The table lists the density of states near the Fermi level, distance to the site's neighbours and change in volume per atom of 14 point defects in crystals that contain tellurium, calculated with PBE+D3(BJ) in VASP.

| crystal | crystal structure | defect | DOS within 0.4 eV of the Fermi level (states/eV per atom) | mean distance to neighbours (Å) | change in volume (%) |
|---|---|---|---|---|---|
| Sn4TeS7 | P3m1 | 25% Al | 0.316 | 2.4341 | −6.50 |
| Zr2TeS3 | P3m1 | 16.7% P, +3% biaxial strain in the (0001) plane | 0.523 | 2.5692 | −4.04 |
| MoTeSe | Pmn2_1 | 12.5% As | 0.337 | 2.5505 | −1.75 |
| TiPd2Te4Se2 | P3m1 | P-doped, cell of 36 atoms | 0.464 | 2.4072 | −1.07 |
| RhTe2 | CdI2 type | P-doped, cell of 27 atoms | 0.525 | 2.2915 | −0.69 |
| HfTeSe | P3m1 | P-doped, cell of 27 atoms | 0.206 | 2.5136 | −0.62 |
| Ta2TeSe3 | P3m1 | As-doped, cell of 36 atoms | 0.574 | 2.5716 | −0.27 |
| PtTe | R-3m | Pd-doped, cell of 28 atoms | 0.458 | 2.6644 | −0.06 |
| ZrTe2 | CdI2 type | Bi-doped, −0.75% biaxial strain in the (0001) plane, cell of 27 atoms | 0.401 | 3.0153 | 0.14 |
| HfWTe2S2 | P-6m2 | Cl-doped, cell of 24 atoms | 0.381 | 3.3079 | 0.15 |
| MoTeS | P3m1 | 8.33% I | 0.177 | 2.7387 | 0.15 |
| Nb3VTe4Se4 | P3m1 | 8.33% I | 0.675 | 2.7873 | 0.44 |
| VMoTe2S2 | P-6m2 | In-doped, cell of 24 atoms | 0.605 | 2.5991 | 3.68 |
| V2TeSeS2 | P3m1 | 25% Sc | 0.545 | 2.7741 | 5.93 |

- Where the distance to the site's neighbours is larger, the change in volume per atom is usually larger too.
- Bi-doped ZrTe2 and In-doped VMoTe2S2 run against this tendency: Bi-doped ZrTe2 has the larger distance to the site's neighbours (3.0153 Å against 2.5991 Å), yet its change in volume per atom is smaller, 0.14 % against 3.68 %.
- Zr2TeS3 with 16.7% P and P-doped RhTe2 form a further exception. The distance to the site's neighbours of Zr2TeS3 with 16.7% P, 2.5692 Å, is larger than the 2.2915 Å of P-doped RhTe2, but its change in volume per atom, −4.04 %, is smaller than the −0.69 % of P-doped RhTe2.
- A mean change in volume per atom of 3.35 % holds for the 3 crystals that contain vanadium. The remaining ones average −1.32 %.